For 18 films that contain germanium, the ionisation energy, band gap and electron affinity given here were calculated with LDA, using CP2K 2026.2. Structural relaxation had been done earlier, with r2SCAN.

```json
[
  {"crystal": "Mg2Ge(111)", "crystal structure": "antifluorite", "film": "7.4 Å", "ionisation energy (eV)": 3.5, "band gap (eV)": 0.7, "electron affinity (eV)": 2.73},
  {"crystal": "Si2Ge2H(0001)", "crystal structure": "–", "film": "13 Å, H-capped, H at the surface", "ionisation energy (eV)": 4.0, "band gap (eV)": 0.7, "electron affinity (eV)": 3.27},
  {"crystal": "Si3GeSn2(100)", "crystal structure": "Imm2", "film": "8.2 Å, H-capped", "ionisation energy (eV)": 4.4, "band gap (eV)": 0.7, "electron affinity (eV)": 3.72},
  {"crystal": "SiGe2(100)", "crystal structure": "Imma", "film": "5.9 Å, H-capped", "ionisation energy (eV)": 4.4, "band gap (eV)": 1.6, "electron affinity (eV)": 2.88},
  {"crystal": "Ge3Sn(10-10)", "crystal structure": "P-3m1", "film": "3.6 Å, H-capped", "ionisation energy (eV)": 4.5, "band gap (eV)": 1.2, "electron affinity (eV)": 3.38},
  {"crystal": "GeSn5C4(11-20)", "crystal structure": "R3m", "film": "7.5 Å", "ionisation energy (eV)": 4.7, "band gap (eV)": 0.4, "electron affinity (eV)": 4.26},
  {"crystal": "GeSiC2(100)", "crystal structure": "P-4m2", "film": "4.7 Å, H-capped", "ionisation energy (eV)": 4.8, "band gap (eV)": 2.8, "electron affinity (eV)": 2.04},
  {"crystal": "GeC5(11-20)", "crystal structure": "P3m1", "film": "8.3 Å", "ionisation energy (eV)": 4.8, "band gap (eV)": 0.5, "electron affinity (eV)": 4.34},
  {"crystal": "SiGe(001)", "crystal structure": "C2/c", "film": "4.8 Å, H-capped", "ionisation energy (eV)": 4.9, "band gap (eV)": 1.9, "electron affinity (eV)": 3.00},
  {"crystal": "Si3Ge4C(11-20)", "crystal structure": "R3m", "film": "3.7 Å", "ionisation energy (eV)": 5.0, "band gap (eV)": 0.7, "electron affinity (eV)": 4.28},
  {"crystal": "Sc2GeTe4(100)", "crystal structure": "I-4m2", "film": "5.9 Å", "ionisation energy (eV)": 5.3, "band gap (eV)": 0.8, "electron affinity (eV)": 4.52},
  {"crystal": "Si2Ge2Br(0001)", "crystal structure": "–", "film": "13 Å, H-capped, Br at the surface", "ionisation energy (eV)": 5.7, "band gap (eV)": 0.4, "electron affinity (eV)": 5.28},
  {"crystal": "ZnGeN2(11-20)", "crystal structure": "R3m", "film": "4.8 Å", "ionisation energy (eV)": 5.8, "band gap (eV)": 0.5, "electron affinity (eV)": 5.32},
  {"crystal": "Si2Ge2Cl(0001)", "crystal structure": "–", "film": "13 Å, H-capped, Cl at the surface", "ionisation energy (eV)": 6.0, "band gap (eV)": 0.5, "electron affinity (eV)": 5.56},
  {"crystal": "GeO2(001)", "crystal structure": "rutile", "film": "4.3 Å", "ionisation energy (eV)": 7.0, "band gap (eV)": 0.5, "electron affinity (eV)": 6.47},
  {"crystal": "Al2Ga2GeO8(001)", "crystal structure": "C2/m", "film": "22.9 Å", "ionisation energy (eV)": 7.0, "band gap (eV)": 1.4, "electron affinity (eV)": 5.59},
  {"crystal": "Si2Ge2F(0001)", "crystal structure": "–", "film": "13 Å, H-capped, F at the surface", "ionisation energy (eV)": 7.6, "band gap (eV)": 0.5, "electron affinity (eV)": 7.04},
  {"crystal": "TiGeO4(100)", "crystal structure": "I-4m2", "film": "3.7 Å", "ionisation energy (eV)": 8.4, "band gap (eV)": 3.3, "electron affinity (eV)": 5.07}
]
```

Crystals with a larger electron affinity mostly also have a higher ionisation energy. Not every pair follows the pattern. For Si2Ge2H(0001) and GeSiC2(100), the electron affinities are 3.27 eV and 2.04 eV, so Si2Ge2H(0001) has the larger electron affinity, yet the ionisation energies are 4.0 eV and 4.8 eV, and the ionisation energy of Si2Ge2H(0001) is the lower one. For the 3 crystals in the table that contain oxygen, the mean electron affinity comes to 5.71 eV. The remaining crystals have a mean of 4.11 eV.